**Calculated band gaps for crystals of space group Pmm2 that contain oxygen**

For 10 crystals of space group Pmm2 that contain oxygen, the band gaps were calculated with PBE in VASP. The results are listed in the table below. Before these calculations, the structures had been relaxed with a different method, LDA. No calculation is involved in the mean atomic mass, which follows from the composition given by the formula. Band gaps calculated with PBE are usually smaller than measured ones.

| crystal | band gap (eV) | mean atomic mass (u) |
|---|---|---|
| SrTiSnPbO6 | 2.82 | 55.74 |
| Ta3SbO10 | 1.58 | 58.90 |
| TiVPb2O6 | 0.00 | 60.92 |
| NbAlPb2O6 | 1.36 | 63.03 |
| Ta2O5 | 2.16 | 63.13 |
| ScNbPb2O6 | 2.28 | 64.83 |
| ZrTiPb2O6 | 2.24 | 64.95 |
| TiSnPb2O6 | 2.47 | 67.70 |
| HfTiPb2O6 | 2.28 | 73.68 |
| LaNbPb2O6 | 1.77 | 74.22 |

Of the crystals listed, SrTiSnPbO6 has the largest band gap, 2.82 eV, and TiVPb2O6 has the smallest, 0.00 eV. The table shows no clear relation between mean atomic mass and band gap.